The following values are calculated, not measured: degree of spin polarisation near the Fermi level and net spin moment per atom for 14 crystals of four elements, obtained with RPBE in GPAW. The geometries used here come from an earlier relaxation with PBEsol. Unlike the other columns, the mean atomic mass is taken from the formula rather than from any calculation.

| crystal | degree of spin polarisation (%) | mean atomic mass (u) | net moment per atom (μB) |
|---|---|---|---|
| Hf2TiVN4 (Cmmm) | 6.3 | 63.98 | 0.131 |
| Sr2TiMnTe6 (P-3m1) | 14.9 | 104.36 | 0.315 |
| BaYMn2O5 (P4/mmm) | 15.9 | 46.23 | 0.878 |
| Al5CoNi2Ru (Pmm2) | 16.7 | 45.81 | 0.221 |
| Al5Ni2IrRu (Pmm2) | 20.9 | 60.62 | 0.122 |
| Mn3In2Ru3C2 (P-4m2) | 24.9 | 72.17 | 0.597 |
| Mn3In2Ru3C2 (P4mm) | 25.7 | 72.17 | 0.713 |
| TiRuPb2O6 (I4/m) | 64.3 | 65.93 | 0.199 |
| NbRuPb2O6 (I4/m) | 79.2 | 70.44 | 0.100 |
| MnNiSeS (Pmc2_1) | 84.8 | 56.17 | 0.755 |
| ZrRuPb2O6 (I4/m) | 89.8 | 70.27 | 0.200 |
| HfRuPb2O6 (I4/m) | 91.2 | 79.00 | 0.200 |
| Cs2MnAgF6 (Fm-3m) | 100.0 | 54.26 | 0.400 |
| Rb2MnAgF6 (Fm-3m) | 100.0 | 44.77 | 0.400 |

The largest net spin moment per atom in the table belongs to BaYMn2O5 (0.878 μB), and the smallest to NbRuPb2O6 (0.100 μB). Within this table, knowing the mean atomic mass of a crystal tells one little about its net spin moment per atom. A mean net spin moment per atom of 0.580 μB is found for the 7 crystals that contain manganese, compared with 0.168 μB for the remainder. For BaYMn2O5 the mean atomic mass is 46.23 u, and for Al5CoNi2Ru it is 45.81 u, so the two are close. Their net spin moments per atom, however, are 0.878 μB and 0.221 μB.